Computed values: volume per atom and formation energy of crystals with the rock-salt structure

UPET 0.3.1 was used with PET-MAD-S 1.6 to calculate the volume per atom and formation energy of 12 crystals with the rock-salt structure. The table gives the results. Mean atomic mass depends only on the formula. It is not a result of the calculations.

<table>
<tr><th>crystal</th><th>volume per atom (Å³)</th><th>mean atomic mass (u)</th><th>formation energy (eV/atom)</th></tr>
<tr><td>TiN</td><td>9.54</td><td>30.9</td><td>-1.9928</td></tr>
<tr><td>ScAs</td><td>20.62</td><td>59.9</td><td>-1.5999</td></tr>
<tr><td>TiP</td><td>15.53</td><td>39.4</td><td>-1.2236</td></tr>
<tr><td>VP</td><td>13.95</td><td>41.0</td><td>-0.5597</td></tr>
<tr><td>PbTe</td><td>35.15</td><td>167.4</td><td>-0.5276</td></tr>
<tr><td>SnTe</td><td>32.57</td><td>123.2</td><td>-0.2839</td></tr>
<tr><td>HgSe</td><td>23.92</td><td>139.8</td><td>-0.1132</td></tr>
<tr><td>PtSe</td><td>18.32</td><td>137.0</td><td>-0.0693</td></tr>
<tr><td>GeTe</td><td>26.64</td><td>100.1</td><td>-0.0171</td></tr>
<tr><td>BiSb</td><td>31.91</td><td>165.4</td><td>0.0473</td></tr>
<tr><td>SiSn</td><td>22.61</td><td>73.4</td><td>0.4647</td></tr>
<tr><td>BAs</td><td>11.97</td><td>42.9</td><td>0.9265</td></tr>
</table>

The volume per atom tends to follow the mean atomic mass. It is mostly larger where the mean atomic mass is higher. HgSe is an exception. Its mean atomic mass is higher than that of SnTe, 139.8 u against 123.2 u. Yet its volume per atom is smaller, 23.92 Å³ against 32.57 Å³. One element moves down a group in the series GeTe 26.64 Å³, SnTe 32.57 Å³, PbTe 35.15 Å³. The volume per atom goes up every time. Of the crystals listed, 3 contain tellurium. Their volume per atom averages 31.45 Å³, against 18.71 Å³ for the others. The volume per atom is largest for PbTe and smallest for TiN. The values are 35.15 Å³ and 9.54 Å³.